# Films that contain magnesium: band gap and mean nearest-neighbour distance

Each row is one of 18 films that contain magnesium. The columns give the band gap and mean nearest-neighbour distance. These are calculated values (PBE, GPAW).

```
crystal               crystal structure                     film  band gap (eV)  mean nearest-neighbour distance (Å)
MgScAg(100)                           –   7 Å, Mg at the surface           0.00                               2.9116
Mg6CdPd(0001)                         –  10 Å, Pd at the surface           0.00                               2.9191
MgAl2Cu(001)                       Cmcm                   14.2 Å           0.00                               2.5583
Mg3Au(0001)                    P6_3/mmc                   12.8 Å           0.00                               2.7727
MgAl2(010)                         Cmmm                    6.3 Å           0.00                               2.8774
CaLiMg2(11-20)                        –   7 Å, Li at the surface           0.00                               3.2574
MgCuAs(001)                      P4/nmm                    6.3 Å           0.00                               2.6860
MgZnAg(001)                           –  10 Å, Ag at the surface           0.00                               2.8325
MgSnAs2(11-20)                      R3m                    8.7 Å           0.56                               2.5798
Mg2Ge(111)                 antifluorite                    3.7 Å           0.61                               2.7371
NaMgAs(001)                      P4/nmm                   21.6 Å           0.98                               2.8330
Mg3Cd3Te2SeS3(10-10)               P31m                   13.0 Å           1.77                               2.5274
MgZn2O3(010)                       Imm2                    4.9 Å           1.85                               1.9015
MgCdSe2(11-20)                     P3m1                    6.5 Å           2.17                               2.5680
MgCdSeS(11-20)                      R3m                    6.3 Å           2.18                               2.4676
MgZnSe2(11-20)                      R3m                    6.2 Å           2.25                               2.4616
MgZnSeS(11-20)                     P3m1                    6.1 Å           2.66                               2.3657
MgS(001)                      rock salt                   10.4 Å           2.92                               2.5663
```

Crystals with a larger band gap tend to have a smaller mean nearest-neighbour distance. The trend is not strict. For NaMgAs(001) the band gap is 0.98 eV, for MgAl2Cu(001) it is 0.00 eV. So NaMgAs(001) has the larger band gap. But the mean nearest-neighbour distance of NaMgAs(001) (2.8330 Å) is larger than that of MgAl2Cu(001) (2.5583 Å). Likewise, MgS(001) does not follow the trend when set against MgZn2O3(010). Its band gap is larger (2.92 eV versus 1.85 eV). But its mean nearest-neighbour distance is larger (2.5663 Å versus 1.9015 Å).